The density, mean nearest-neighbour distance and formation energy shown below were not measured but calculated, with PET-OMAD-S in UPET 0.3.1, for 16 crystals of space group P3m1.

```json
[
  {"crystal": "WMo7N8", "density (g/cm³)": 10.2, "mean nearest-neighbour distance (Å)": 2.151, "formation energy (eV/atom)": -0.61},
  {"crystal": "Sc2TaNbN4", "density (g/cm³)": 8.2, "mean nearest-neighbour distance (Å)": 2.183, "formation energy (eV/atom)": -1.79},
  {"crystal": "InBiSe", "density (g/cm³)": 8.2, "mean nearest-neighbour distance (Å)": 2.957, "formation energy (eV/atom)": -0.16},
  {"crystal": "In6PN5", "density (g/cm³)": 6.5, "mean nearest-neighbour distance (Å)": 2.189, "formation energy (eV/atom)": 0.03},
  {"crystal": "YSc2Ga3N6", "density (g/cm³)": 6.1, "mean nearest-neighbour distance (Å)": 2.191, "formation energy (eV/atom)": -1.03},
  {"crystal": "B3SbAsP", "density (g/cm³)": 5.0, "mean nearest-neighbour distance (Å)": 2.042, "formation energy (eV/atom)": 0.06},
  {"crystal": "MgCd2TeSe2", "density (g/cm³)": 5.0, "mean nearest-neighbour distance (Å)": 2.633, "formation energy (eV/atom)": -0.66},
  {"crystal": "InB2SbP2", "density (g/cm³)": 5.0, "mean nearest-neighbour distance (Å)": 2.146, "formation energy (eV/atom)": 0.21},
  {"crystal": "B3As2N", "density (g/cm³)": 4.9, "mean nearest-neighbour distance (Å)": 1.826, "formation energy (eV/atom)": 0.13},
  {"crystal": "Si2GeSnC2", "density (g/cm³)": 4.9, "mean nearest-neighbour distance (Å)": 1.990, "formation energy (eV/atom)": 0.36},
  {"crystal": "Mg2Cd4Se5S", "density (g/cm³)": 4.8, "mean nearest-neighbour distance (Å)": 2.580, "formation energy (eV/atom)": -0.79},
  {"crystal": "ZnSiAs2", "density (g/cm³)": 4.7, "mean nearest-neighbour distance (Å)": 2.365, "formation energy (eV/atom)": -0.07},
  {"crystal": "Mg2CuAsP", "density (g/cm³)": 4.0, "mean nearest-neighbour distance (Å)": 2.522, "formation energy (eV/atom)": -0.36},
  {"crystal": "NaLiTeSe", "density (g/cm³)": 4.0, "mean nearest-neighbour distance (Å)": 2.809, "formation energy (eV/atom)": -0.72},
  {"crystal": "ScAl4GaN6", "density (g/cm³)": 3.8, "mean nearest-neighbour distance (Å)": 1.914, "formation energy (eV/atom)": -1.35},
  {"crystal": "BeSiN2", "density (g/cm³)": 3.2, "mean nearest-neighbour distance (Å)": 1.723, "formation energy (eV/atom)": -1.21}
]
```

If we sort the table by density, WMo7N8 comes out on top with 10.2 g/cm³, and BeSiN2 sits at the bottom with 3.2 g/cm³. For these crystals, the mean nearest-neighbour distance varies without any clear link to the density.